### Crystals of two elements and their formation energies

Here you find calculated formation energies for 20 crystals of two elements. The method is r2SCAN, and the program is VASP. Note the difference: the mean atomic mass is not computed. It is fixed by the formula.

\begin{tabular}{lrr}
\hline
crystal & mean atomic mass (u) & formation energy (eV/atom) \\
\hline
AlIr (Pnma) & 109.60 & -0.72 \\
Al2Ru (Cmcm) & 51.68 & -0.70 \\
CaH2 (Pnma) & 14.03 & -0.67 \\
AgCl (rock salt) & 71.66 & -0.62 \\
ZrSi (Cmmm) & 59.65 & -0.56 \\
Sc2Al (P6\_3/mmc) & 38.96 & -0.39 \\
NbPd (P4/nmm) & 99.66 & -0.30 \\
TaRu (Imma) & 141.01 & -0.28 \\
Ag2S (Cmcm) & 82.60 & -0.13 \\
InP (rock salt) & 72.90 & -0.09 \\
Zn3Ag5 (Amm2) & 91.94 & -0.02 \\
BiSb (R3m) & 165.37 & -0.01 \\
CaGe2 (rutile) & 61.78 & 0.05 \\
RhRu3 (Cu3Au type) & 101.53 & 0.08 \\
Si5Sn (I-4m2) & 43.19 & 0.10 \\
TiSi2 (fluorite) & 34.68 & 0.18 \\
Si3Ge (C2) & 39.22 & 0.19 \\
SnSb (CsCl type) & 120.23 & 0.26 \\
WN (rock salt) & 98.92 & 0.31 \\
SiPb3 (P-6m2) & 162.42 & 0.37 \\
\hline
\end{tabular}

Mean atomic mass and formation energy seem unrelated in this set of crystals. Neither follows the other in a clear way. 3 crystals in the table contain aluminium. Their mean formation energy is -0.60 eV/atom. For the others, the mean is -0.07 eV/atom.